Minimum direct gap and lattice parameter a of crystals of space group R3 that contain tellurium, computed values

The minimum direct gap and lattice parameter a of the 10 crystals of space group R3 that contain tellurium in the following table are calculated values, obtained with PBEsol as implemented in VASP.

```
crystal     minimum direct gap (eV)  a (Å)
ZnCd5Te6                      0.729   7.85
Cd6TeSe5                      0.484   7.54
MgZn5Te6                      1.286   7.50
Al2Te3                        0.722   7.19
Zn6TeSeS4                     1.402   6.75
Sn3TeSe3S2                    0.560   6.60
Zn3TeO6                       1.202   5.20
Li2HfTeO6                     3.539   5.16
Li2SnTeO6                     2.068   5.14
Li2TiTeO6                     2.788   5.06
```

The minimum direct gap is largest for Li2HfTeO6, at 3.539 eV, and smallest for Cd6TeSe5, at 0.484 eV. There is a general tendency for the lattice parameter a to be smaller in crystals whose minimum direct gap is larger.

This is not without exceptions. MgZn5Te6, whose minimum direct gap of 1.286 eV is larger than that of Sn3TeSe3S2 (0.560 eV), has a lattice parameter a of 7.50 Å, which is larger than the 6.60 Å of Sn3TeSe3S2. A mean minimum direct gap of 2.798 eV is found for the 3 crystals that contain lithium, against 0.912 eV for all other entries.